# Net spin moments per atom of crystals that contain tellurium

Below are 10 crystals that contain tellurium with their net spin moments per atom. The values come from PBE calculations run in GPAW 26.7.0. The crystal structures were relaxed beforehand with PBEsol. The mean atomic mass comes from the formula alone, not from the calculations.

```
crystal,structure,mean atomic mass (u),net moment per atom (μB)
MnZnTe2,Pmmm,93.88,0.00
MnZnCd2Te4,Cm,106.94,0.62
MnTe,Cmcm,91.27,0.00
MnHgTe2,R3m,127.68,1.24
CrAgTeSe,R3m,91.61,0.75
MnIn2PbTe4,I-42m,125.27,0.00
Fe2TeO,R-3m,63.82,1.54
CeTe,rock salt,133.86,0.48
MnCdTe2,Cm,105.64,0.00
MnTe,R-3m,91.27,0.00
```

Compare CrAgTeSe and MnTe (R-3m). Their mean atomic masses nearly match at 91.61 u and 91.27 u, while their net spin moments per atom are 0.75 μB and 0.00 μB. No clear trend links the net spin moments per atom to the mean atomic masses in these data. The 7 crystals that contain manganese have a mean net spin moment per atom of 0.27 μB. For the others, the mean is 0.92 μB.